In the table that follows, each of 14 point defects in crystals that contain tellurium is listed with its change in volume per atom and distance to the site's neighbours, as calculated in the chgnet package with CHGNet 0.3.0.

\begin{tabular}{lrrrr}
\hline
crystal & crystal structure & defect & change in volume (\%) & mean distance to neighbours (Å) \\
\hline
ZnCu2GeTe4 & I-4 & 12.5\% Co, +0.8\% biaxial strain in the (001) plane & -0.925 & 2.4192 \\
Cd3Hg2Te3Se2 & R3m & Al-doped, cell of 30 atoms & -1.167 & 2.6407 \\
Mg3Zn5Te8 & Pmm2 & Al-doped, cell of 32 atoms & 0.207 & 2.6649 \\
Ga2CdTe4 & I-4 & Li-doped, cell of 35 atoms & -1.267 & 2.7433 \\
Cd2Hg3Te3Se2 & Cm & Sb-doped, cell of 30 atoms & 0.921 & 2.7953 \\
Cd5Te2Se2S & R3m & 25\% Sb & -0.298 & 2.8214 \\
ZnHg2Te3 & Imm2 & 6.67\% Bi & 0.976 & 2.8411 \\
ZnTe & zinc blende & I-doped, cell of 32 atoms & 0.603 & 2.8615 \\
ZnAg2SiTe4 & I-4 & Bi-doped, cell of 40 atoms & 2.268 & 2.9920 \\
Mg2ZnCd2HgTe6 & C2 & Bi-doped, cell of 36 atoms & 1.232 & 2.9953 \\
SnPb4Te5 & R-3m & Bi-doped, cell of 30 atoms & -0.038 & 3.1681 \\
Ag2Te & P2\_1/c & 6.25\% Pb & 7.660 & 3.2990 \\
Ba2TeS & R-3m & 14.3\% As, −0.75\% biaxial strain in the (0001) plane & 1.056 & 3.3044 \\
K2Te & Immm & Sb-doped, +1\% biaxial strain in the (110) plane, cell of 24 atoms & 0.773 & 3.7103 \\
\hline
\end{tabular}

The change in volume per atom ranges from -1.267 % for Li-doped Ga2CdTe4 up to 7.660 % for Ag2Te with 6.25% Pb. If we order the crystals by change in volume per atom, the distance to the site's neighbours mostly increases along the list, so a larger change in volume per atom tends to come with a larger distance to the site's neighbours.

A case that runs against it is Bi-doped ZnAg2SiTe4, whose change in volume per atom of 2.268 % exceeds the 0.773 % of Sb-doped K2Te, while its distance to the site's neighbours of 2.9920 Å is smaller than the value for Sb-doped K2Te, 3.7103 Å. Likewise, Sb-doped Cd2Hg3Te3Se2 has a larger change in volume per atom than Bi-doped SnPb4Te5 (0.921 % versus -0.038 %), but its distance to the site's neighbours is smaller, with 2.7953 Å for Sb-doped Cd2Hg3Te3Se2 compared with 3.1681 Å for Bi-doped SnPb4Te5.